## Data for crystals of space group P-6m2: density of states near the Fermi level and mean nearest-neighbour distance

Values of density of states near the Fermi level and mean nearest-neighbour distance are given for 12 crystals of space group P-6m2. They were obtained from r2SCAN+D3(BJ) calculations run in the unnamed code. Mean atomic mass: computed from the formula, independent of the calculations.

```
crystal    DOS within 0.2 eV of the Fermi level (states/eV per atom)  mean nearest-neighbour distance (Å)  mean atomic mass (u)
In2CdSnO6                                                      0.084                                2.065                 55.68
HfIn2CdO6                                                      0.103                                2.068                 61.65
ReWS4                                                          0.565                                2.394                 83.05
NbReS4                                                         0.671                                2.425                 67.89
TaMoS4                                                         0.388                                2.433                 67.52
TiNbS4                                                         0.473                                2.453                 44.84
ReWTe2S2                                                       0.274                                2.554                114.89
TiTaSe4                                                        0.521                                2.578                 90.78
NaGaTeSe                                                       0.770                                2.635                 74.82
ZrWTe2S2                                                       0.458                                2.652                 99.06
InCuAg2                                                        0.246                                2.739                 98.53
InCuSn2                                                        0.394                                2.868                103.95
```

A larger mean nearest-neighbour distance mostly goes with a higher mean atomic mass in these crystals. The trend does not hold for TiNbS4 relative to ReWS4: mean nearest-neighbour distance 2.453 Å against 2.394 Å, mean atomic mass 44.84 u against 83.05 u. The crystal with the larger mean nearest-neighbour distance thus has the lower mean atomic mass.

Another exception concerns InCuAg2 and ReWTe2S2. Although InCuAg2 has a larger mean nearest-neighbour distance than ReWTe2S2 (2.739 Å against 2.554 Å), its mean atomic mass is lower: 98.53 u against 114.89 u. Extremes of mean nearest-neighbour distance: maximum 2.868 Å (InCuSn2), minimum 2.065 Å (In2CdSnO6).